## Calculated defect formation energy and outward shift of the neighbours of point defects in crystals that contain silver

For 14 point defects in crystals that contain silver, the defect formation energy and outward shift of the neighbours listed here come from calculations with PBEsol, carried out in Quantum ESPRESSO 7.5.

```
crystal	crystal structure	defect	defect formation energy (eV)	mean outward shift of neighbours (Å)
Ag3PO4	P-43n	P vacancy, cell of 31 atoms	11.768	0.411
GaAgO2	R-3m	Ga vacancy, cell of 27 atoms	7.696	0.192
VTlAgF6	F-43m	V vacancy, cell of 35 atoms	7.272	0.329
Li4AgF5	C2/m	Li vacancy (6-fold site), cell of 29 atoms	4.867	0.214
CrAgS2	R3m	Ag-on-S antisite (6-fold site), cell of 28 atoms	2.685	0.199
ScAg	CsCl type	Sc vacancy, cell of 31 atoms	2.163	0.090
Na4Ag4Te2SeS	I4mm	Te vacancy, cell of 23 atoms	1.903	-0.096
InAgSe2	P-4m2	Ag-on-In antisite, cell of 32 atoms	1.712	-0.044
Cu3Ag	Cu3Au type	Cu vacancy, cell of 31 atoms	1.014	-0.015
Ag3Au	P-6m2	Au vacancy, cell of 35 atoms	0.895	-0.045
Ag	fcc	Ag vacancy, cell of 26 atoms	0.869	-0.030
AgAuO	Cmme	Au-on-Ag antisite, cell of 24 atoms	0.409	-0.086
MgCdAg2	Heusler	Mg-on-Cd antisite, cell of 32 atoms	-0.241	-0.033
NaAgBrCl	R3m	Na-on-Ag antisite, cell of 28 atoms	-2.725	0.045
```

The outward shift of the neighbours spans a range from -0.096 Å for the Te vacancy in Na4Ag4Te2SeS up to 0.411 Å for the P vacancy in Ag3PO4. There is a general trend linking the two properties. Crystals whose defect formation energy is higher mostly have an outward shift of the neighbours that is larger too. The comparison between the Te vacancy in Na4Ag4Te2SeS and the Na-on-Ag antisite in NaAgBrCl breaks the pattern. The defect formation energy is 1.903 eV for the Te vacancy in Na4Ag4Te2SeS and -2.725 eV for the Na-on-Ag antisite in NaAgBrCl, but the outward shift of the neighbours of the Te vacancy in Na4Ag4Te2SeS, -0.096 Å, is smaller than the 0.045 Å found for the Na-on-Ag antisite in NaAgBrCl. The defect energies assume neutral defects and atoms that are exchanged with the pure elements.